The workflow computed maximum atomic spin moment and density of states near the Fermi level for 6 crystals of space group Pm-3m that contain nitrogen. It used PBEsol as the method and GPAW 26.7.0 as the program. The results are collected in the following table. Structure relaxation was done in a separate step with PBE. Mean atomic masses are taken from the chemical formulas. They are not outputs of the calculations.

| crystal | mean atomic mass (u) | max. spin moment of an atom (μB) | DOS within 0.2 eV of the Fermi level (states/eV per atom) |
|---|---|---|---|
| Ni4N | 49.8 | 0.70 | 1.587 |
| VNi3N | 48.2 | 1.90 | 1.145 |
| ZnCo3N | 51.2 | 0.97 | 0.965 |
| ZnFe3N | 49.4 | 1.55 | 0.930 |
| Mn3ZnN | 48.8 | 1.34 | 0.807 |
| Mn3GaN | 49.7 | 0.99 | 0.689 |

- Crystals with a larger maximum atomic spin moment mostly have a lower mean atomic mass.
- Compare ZnCo3N with Ni4N. The maximum atomic spin moment is 0.97 μB for ZnCo3N and 0.70 μB for Ni4N, so it is larger for ZnCo3N. The mean atomic mass is 51.2 u for ZnCo3N and 49.8 u for Ni4N, which is higher for ZnCo3N.
- The maximum atomic spin moment ranges from 0.70 μB for Ni4N to 1.90 μB for VNi3N.